**A table of calculated mean nearest-neighbour distance, density and minimum direct gap for crystals of space group P-6m2**

For 8 crystals of space group P-6m2, the mean nearest-neighbour distance, density and minimum direct gap were computed at the WC level with SIESTA 5.4.2. The values are given in the table. The mean atomic mass was not a result of the calculations but followed from the chemical formula.

| crystal | mean atomic mass (u) | mean nearest-neighbour distance (Å) | density (g/cm³) | minimum direct gap (eV) |
|---|---|---|---|---|
| LiO | 11.47 | 1.806 | 2.262 | 2.1 |
| KCaCO3F | 22.60 | 1.774 | 2.654 | 4.6 |
| Sc5AlN6 | 27.98 | 2.106 | 3.648 | 1.4 |
| SiGe | 50.36 | 2.393 | 3.850 | 0.5 |
| MgZnO2 | 30.42 | 2.010 | 4.496 | 2.0 |
| Mg2ScSe3F | 49.93 | 2.567 | 4.517 | 1.6 |
| AlGaIn2O6 | 42.23 | 1.970 | 6.156 | 2.0 |
| GaInBi2O6 | 69.85 | 2.107 | 7.898 | 1.8 |

The mean nearest-neighbour distance ranged from 1.774 Å for KCaCO3F to 2.567 Å for Mg2ScSe3F. Crystals with a larger minimum direct gap mostly showed a smaller mean nearest-neighbour distance. The tendency did not hold for Mg2ScSe3F compared with Sc5AlN6: with a larger minimum direct gap (1.6 eV against 1.4 eV), Mg2ScSe3F had a larger mean nearest-neighbour distance, 2.567 Å against 2.106 Å.